Density of states near the Fermi level, work function and mean nearest-neighbour distance of films with (111) faces

This table covers 15 films with (111) faces. For each, it gives the density of states near the Fermi level, work function and mean nearest-neighbour distance, calculated with PBE in Quantum ESPRESSO.

```
crystal	crystal structure	film	DOS within 0.2 eV of the Fermi level (states/eV per atom)	work function (eV)	mean nearest-neighbour distance (Å)
PdPt3(111)	Cu3Au type	11.4 Å	2.001	5.6	2.78
Pd(111)	fcc	9.1 Å	2.315	5.3	2.79
Au(111)	fcc	9.6 Å	0.312	5.2	2.93
NbIr3(111)	Cu3Au type	6.8 Å	0.850	5.1	2.71
FeNi3(111)	Cu3Au type	10.2 Å	0.827	5.0	2.47
Co3W(111)	Cu3Au type	4.1 Å	1.186	5.0	2.40
CoSi2(111)	fluorite	12.4 Å	0.535	5.0	2.30
Sn(111)	fcc	11.2 Å	0.558	4.1	3.33
Mo(111)	–	13 Å, Mo at the surface	0.845	4.0	2.62
Ta(111)	bcc	12.5 Å	1.313	3.8	2.75
Mg2Pb(111)	antifluorite	15.9 Å	0.090	3.3	2.95
TiCo2Si3(111)	–	12 Å, Ti at the surface	0.787	3.0	2.31
LiCd(111)	Fd-3m	7.8 Å	0.372	3.0	2.78
La9Al2In(111)	–	9 Å, Al at the surface	1.370	3.0	3.38
La3Ga(111)	Cu3Au type	11.4 Å	1.216	3.0	3.26
```

For mean nearest-neighbour distance, La9Al2In(111) stands at the top with 3.38 Å. CoSi2(111) stands at the bottom with 2.30 Å. Here, knowing the mean nearest-neighbour distance says little about the work function. CoSi2(111) and TiCo2Si3(111) nearly match in mean nearest-neighbour distance: 2.30 Å against 2.31 Å. In work function they do not: 5.0 eV against 3.0 eV.